# Point defects in crystals that contain scandium: maximum gap near the Fermi level and distance to the site's neighbours

Calculated with PBEsol in VASP, the maximum gap near the Fermi level and distance to the site's neighbours of 8 point defects in crystals that contain scandium are listed here.

```
crystal    crystal structure                      defect  max. gap near the Fermi level (eV)  mean distance to neighbours (Å)
ScAlN2                  R-3m  Ga-doped, cell of 28 atoms                               0.766                             2.13
ScZnInO4                 R3m  Ge-doped, cell of 28 atoms                               1.442                             2.01
YSc2InN4                R-3m                     6.25% C                               0.540                             2.29
Sc3In2N5                R-3m                     6.67% S                               0.612                             2.50
Sc2SeSO               P6_3mc                    8.33% Ca                               0.391                             2.28
ScNbO4                  P2/c                       25% V                               2.420                             1.91
YSc2Al2N5               R-3m                        5% C                               0.217                             2.19
ScAlO3                   R32                    12.5% Mg                               4.295                             2.09
```

ScAlO3 with 12.5% Mg has the largest maximum gap near the Fermi level in the table, 4.295 eV. The smallest belongs to YSc2Al2N5 with 5% C, with 0.217 eV. Where the maximum gap near the Fermi level is larger, the distance to the site's neighbours is mostly smaller. An exception is Sc3In2N5 with 6.67% S. Its maximum gap near the Fermi level, 0.612 eV, is larger than that of YSc2Al2N5 with 5% C, 0.217 eV, but its distance to the site's neighbours, 2.50 Å, is larger than the 2.19 Å of YSc2Al2N5 with 5% C. Split by whether they contain oxygen, the crystals give mean maximum gaps near the Fermi level of 2.137 eV for the 4 that do and 0.534 eV for the others.